### Maximum zone-centre phonon frequency without LO shift and minimum direct gap of crystals that contain oxygen

Below are calculated maximum zone-centre phonon frequency without LO shift and minimum direct gap for 11 crystals that contain oxygen. Method: PBEsol, program: unnamed code.

| crystal | max. phonon at Γ, no LO shift (cm⁻¹) | minimum direct gap (eV) |
|---|---|---|
| LaIn2SbO6 (R32) | 617.43 | 1.40 |
| SrSc2ZrO6 (P4/mmm) | 813.51 | 1.40 |
| Li2TiWO6 (P4/m) | 880.12 | 1.93 |
| PbTiO3 (P6_3/mmc) | 835.08 | 2.10 |
| ScInO3 (P6_3/mmc) | 634.11 | 2.35 |
| ZrTiPb2O6 (Fm-3m) | 820.45 | 2.43 |
| K2CrO4 (Cmcm) | 950.25 | 3.13 |
| Ba3Zr2PbO9 (P-3m1) | 772.01 | 3.19 |
| ZnSi2GeO7 (C2) | 1043.52 | 3.59 |
| Si3CO8 (P3m1) | 1342.79 | 5.10 |
| SiO2 (C222_1) | 1233.76 | 5.62 |

The highest maximum zone-centre phonon frequency without LO shift belongs to Si3CO8 (1342.79 cm⁻¹), the lowest to LaIn2SbO6 (617.43 cm⁻¹). There is a rough trend. A higher maximum zone-centre phonon frequency without LO shift usually comes with a larger minimum direct gap. Compare Li2TiWO6 and Ba3Zr2PbO9: Li2TiWO6 has a maximum zone-centre phonon frequency without LO shift of 880.12 cm⁻¹ and Ba3Zr2PbO9 one of 772.01 cm⁻¹, so Li2TiWO6 has the higher maximum zone-centre phonon frequency without LO shift. Its minimum direct gap is smaller, though: 1.93 eV for Li2TiWO6, 3.19 eV for Ba3Zr2PbO9. SrSc2ZrO6 and ScInO3 are another exception: SrSc2ZrO6 has the higher maximum zone-centre phonon frequency without LO shift (813.51 cm⁻¹ against 634.11 cm⁻¹), yet its minimum direct gap is smaller (1.40 eV against 2.35 eV). For the 3 crystals that contain silicon, the maximum zone-centre phonon frequency without LO shift averages 1206.69 cm⁻¹. The others average 790.37 cm⁻¹. Whether all of these crystals can be made is not something these calculations show. A few exist only on paper.